### Computed formation energy and mean nearest-neighbour distance of crystals of space group C2/m

I ran PBEsol calculations in VASP 6.6.1 for 16 crystals of space group C2/m, and the table gives the formation energy and mean nearest-neighbour distance that came out of them.

```
crystal	formation energy (eV/atom)	mean nearest-neighbour distance (Å)
Ce3ZrO8	-3.521	2.2539
Ca2Ti3O8	-3.252	1.9816
HfTi3O8	-3.251	1.9584
Mg2ZnCdO4	-1.951	2.1070
Ti5MoN6	-1.701	2.0868
FeAgS2O8	-1.247	1.5824
MnCuO2	-1.221	1.8486
Zr4W3N7	-1.160	2.1519
Zr6As5C	-1.109	2.4841
Al3CoIr2	-0.833	2.5102
VMoSi4	-0.565	2.5571
Co2NiIrSi8	-0.558	2.3041
MgHgTe10	-0.031	2.8378
Mn3Fe4Co	0.070	2.4037
Ni2Cu2Ru	0.168	2.4911
Zn2Ge3	0.191	2.6093
```

As a tendency, the formation energy and the mean nearest-neighbour distance rise together in this table. The tendency does not hold for MnCuO2 and Ce3ZrO8. The formation energy of MnCuO2 is -1.221 eV/atom and that of Ce3ZrO8 is -3.521 eV/atom, but the mean nearest-neighbour distance of MnCuO2, 1.8486 Å, is smaller than the 2.2539 Å of Ce3ZrO8. Of all the crystals here, MgHgTe10 has the largest mean nearest-neighbour distance (2.8378 Å), while FeAgS2O8 has the smallest (1.5824 Å).